### Shear modulus and mean nearest-neighbour distance in crystals that contain antimony

For 12 crystals that contain antimony I computed the shear modulus and mean nearest-neighbour distance using PBEsol as implemented in GPAW. The values are collected below.

```
crystal	structure	shear modulus (GPa)	mean nearest-neighbour distance (Å)
Ba2SbF	P4/mmm	23	2.929
Ca2Mg3CdSb4	Cm	27	2.910
LuPdSb	half-Heusler	50	2.785
LiSbS2	P-3m1	26	2.704
Al2GaInSb4	P3m1	24	2.678
Al2InSb2As	Imm2	28	2.607
In4SbAs2P	I-42m	26	2.603
NiSb	NiAs type	57	2.562
Al3GaSb2As2	Cmm2	34	2.529
Al3SbAs2	Imm2	35	2.492
SbO2	fluorite	59	2.268
CsSbO3	cubic perovskite	93	2.235
```

Crystals with a larger mean nearest-neighbour distance mostly have a lower shear modulus, though not without exceptions. An exception I find is LuPdSb, whose mean nearest-neighbour distance (2.785 Å) is larger than that of In4SbAs2P (2.603 Å) while its shear modulus (50 GPa) is higher than that of In4SbAs2P (26 GPa). I see the same kind of exception for Ca2Mg3CdSb4 and Al2GaInSb4. With 2.910 Å, Ca2Mg3CdSb4 has a larger mean nearest-neighbour distance than Al2GaInSb4 with 2.678 Å, but its shear modulus of 27 GPa is higher than the 24 GPa of Al2GaInSb4. Mean shear modulus: 26 GPa over the 3 crystals that contain indium, 45 GPa over the rest.